Crystals of two elements: volume per atom and density

Using PBE as implemented in VASP 6.6.1, the volume per atom and density were computed for 12 crystals of two elements. The table summarizes these values. The column for mean atomic mass comes from the chemical formula alone and not from the calculations.

```
crystal   structure  volume per atom (Å³)  mean atomic mass (u)  density (g/cm³)
MoH3          P-3m1                   7.1                 24.74             5.82
NbB5         P6/mmm                   7.6                 24.49             5.38
AgC2       fluorite                  11.7                 43.96             6.25
CuO          I4_132                  13.6                 39.77             4.85
BiO4           P6mm                  14.9                 54.60             6.08
Si3P4         Fd-3m                  17.3                 29.74             2.86
WTe          P6/mmm                  21.3                155.72            12.14
TlPt2        Pmn2_1                  21.4                198.18            15.40
Hf2As3        Pm-3m                  25.5                116.35             7.58
Na3Nb    Cu3Au type                  26.5                 40.47             2.54
InSb3        I4/mmm                  28.0                120.03             7.11
GaSb           P3m1                  30.0                 95.74             5.30
```

In general, the volume per atom is larger where the mean atomic mass is higher, with some exceptions. Not every pair follows this rule. With 198.18 u against 95.74 u, TlPt2 has a higher mean atomic mass than GaSb, but its volume per atom is smaller: 21.4 Å³ compared with 30.0 Å³. The values of volume per atom span the interval between MoH3, at 7.1 Å³, and GaSb, at 30.0 Å³.